# Computed heat capacity at 300 K and maximum zone-centre phonon frequency without LO shift for crystals with the half-Heusler structure

The table below gives the heat capacity at 300 K and maximum zone-centre phonon frequency without LO shift of 15 crystals with the half-Heusler structure. All values were obtained from PBEsol calculations carried out in VASP 6.6.1.

| crystal | isobaric heat capacity at 300 K (J/(K·mol of atoms)) | max. phonon at Γ, no LO shift (cm⁻¹) |
|---|---|---|
| ScAuGe | 23.9 | 230 |
| ScNiSb | 23.6 | 247 |
| MgCuSb | 24.3 | 217 |
| MgCuSn | 24.4 | 230 |
| InNiSb | 25.0 | 163 |
| LiGaGe | 23.2 | 312 |
| ZrPdSi | 23.0 | 268 |
| NbCoSb | 24.9 | 232 |
| TiNiGe | 22.8 | 289 |
| NbRuSi | 23.9 | 268 |
| PdPtSi | 23.4 | 334 |
| ScAuSi | 23.1 | 269 |
| LiTlGe | 24.4 | 221 |
| PtIrSi | 22.8 | 373 |
| LuNiSb | 24.2 | 196 |

Broadly speaking, the heat capacity at 300 K and the maximum zone-centre phonon frequency without LO shift move in opposite directions: where the former is higher, the latter is usually lower. This tendency is not without exceptions. NbCoSb has a higher heat capacity at 300 K than LuNiSb (24.9 J/(K·mol of atoms) against 24.2 J/(K·mol of atoms)), yet its maximum zone-centre phonon frequency without LO shift is higher (232 cm⁻¹ against 196 cm⁻¹).